For 12 crystals that contain silicon we calculated the density of states near the Fermi level, formation energy and mean nearest-neighbour distance with revTPSS, running VASP 6.6.1, and the results are summarised below.

| crystal | structure | DOS within 0.2 eV of the Fermi level (states/eV per atom) | formation energy (eV/atom) | mean nearest-neighbour distance (Å) |
|---|---|---|---|---|
| LaZn3Si2 | P6/mmm | 0.4 | −0.2342 | 2.65 |
| Ni2Pt2SiGe3 | Pm | 0.3 | −0.5043 | 2.37 |
| SiC | rock salt | 0.1 | 0.2610 | 2.02 |
| Si4GeSn3 | Cmm2 | 0.0 | 0.1409 | 2.49 |
| SiC | NiAs type | 0.1 | 0.3143 | 2.03 |
| ZrTaSiGe | Pmmm | 0.5 | −0.4481 | 2.67 |
| SiGe | NiAs type | 0.4 | 0.2657 | 2.60 |
| PtSi | CsCl type | 0.3 | −0.3170 | 2.63 |
| PtSi | NiAs type | 0.3 | −0.5637 | 2.51 |
| Ti2NbSi4Ge2 | C222 | 0.3 | −0.6600 | 2.55 |
| PtIrSi | half-Heusler | 0.3 | −0.6538 | 2.43 |
| Ti2SiGe | C2/m | 0.6 | −0.6198 | 2.62 |

In most cases a crystal with a larger mean nearest-neighbour distance also has a higher density of states near the Fermi level. Not every pair fits. LaZn3Si2 has a mean nearest-neighbour distance of 2.65 Å and Ti2SiGe one of 2.62 Å, yet the density of states near the Fermi level of LaZn3Si2 (0.4 states/eV per atom) is lower than that of Ti2SiGe (0.6 states/eV per atom). Of these crystals, ZrTaSiGe has the largest mean nearest-neighbour distance, at 2.67 Å, whilst SiC (rock salt) has the smallest mean nearest-neighbour distance, at 2.02 Å. The mean nearest-neighbour distance hardly separates PtSi (CsCl type) (2.63 Å) from Ti2SiGe (2.62 Å), yet their densities of states near the Fermi level are 0.3 states/eV per atom and 0.6 states/eV per atom.